Volume per atom and formation energy of crystals of space group P-3m1

This table contains 12 crystals of space group P-3m1. Their volume per atom and formation energy were computed with PET-OMat-S in UPET 0.3.1. The mean atomic mass is not a result of the calculations but follows from the chemical formula.

```
crystal	volume per atom (Å³)	mean atomic mass (u)	formation energy (eV/atom)
BaSrPt2As2	25.44	127.5	-0.98
Hf2P2S	18.73	90.2	-0.82
CoPd2Si6	15.02	48.9	-0.30
Y2GaH9	15.76	21.4	-0.06
FePt2	14.62	148.7	-0.18
TaV	16.50	115.9	0.32
CdPb2Te3	33.18	151.6	-0.37
Zr2CrCN2	11.28	45.7	-1.05
Nb2VN3	10.30	46.5	-0.94
Mn9Cu3CN2	11.16	48.3	-0.11
ScIn2N3	12.52	52.8	-0.46
HgPt2Se3	22.21	137.9	-0.36
```

The volume per atom ranges from 10.30 Å³ for Nb2VN3 to 33.18 Å³ for CdPb2Te3. A general tendency is observed for the volume per atom and the mean atomic mass to rise together.

An exception is formed by Hf2P2S and FePt2: Hf2P2S has the larger volume per atom (18.73 Å³ against 14.62 Å³), yet its mean atomic mass is lower (90.2 u against 148.7 u). A mean volume per atom of 11.31 Å³ is found for the 4 crystals that contain nitrogen. The others average 20.18 Å³.